**Crystals of space group P4/mmm that contain copper: calculated Fermi velocity and volume per atom**

For 11 crystals of space group P4/mmm that contain copper, the following table gives the Fermi velocity and volume per atom. These values come from calculations with LDA, carried out in CP2K. The mean atomic mass given in the table is not a result of the calculations but follows directly from the chemical formula.

| crystal | mean Fermi velocity (×10⁵ m/s) | volume per atom (Å³) | mean atomic mass (u) |
|---|---|---|---|
| AlCuO2 | 1.90 | 9.993 | 31 |
| CuScO2 | 5.54 | 9.941 | 35 |
| Al3Cu | 10.55 | 14.244 | 36 |
| Al2Cu | 11.16 | 15.405 | 39 |
| Al2NiCu | 9.01 | 11.813 | 44 |
| Al2CoCu | 4.50 | 11.652 | 44 |
| NiCu | 3.08 | 10.503 | 61 |
| ZnCu | 13.70 | 12.015 | 64 |
| NiCu2Hg | 5.76 | 12.821 | 97 |
| CuI2 | 5.79 | 36.821 | 106 |
| CuPbBi2 | 9.75 | 24.904 | 172 |

A general trend links the two properties, in that a higher Fermi velocity usually comes with a larger volume per atom. Compare ZnCu with CuI2: ZnCu has the higher Fermi velocity, 13.70 ×10⁵ m/s against 5.79 ×10⁵ m/s, while its volume per atom of 12.015 Å³ is smaller than the 36.821 Å³ of CuI2. NiCu2Hg and CuI2 have nearly the same Fermi velocity, 5.76 ×10⁵ m/s and 5.79 ×10⁵ m/s, yet their volume per atom differs clearly, at 12.821 Å³ and 36.821 Å³ respectively.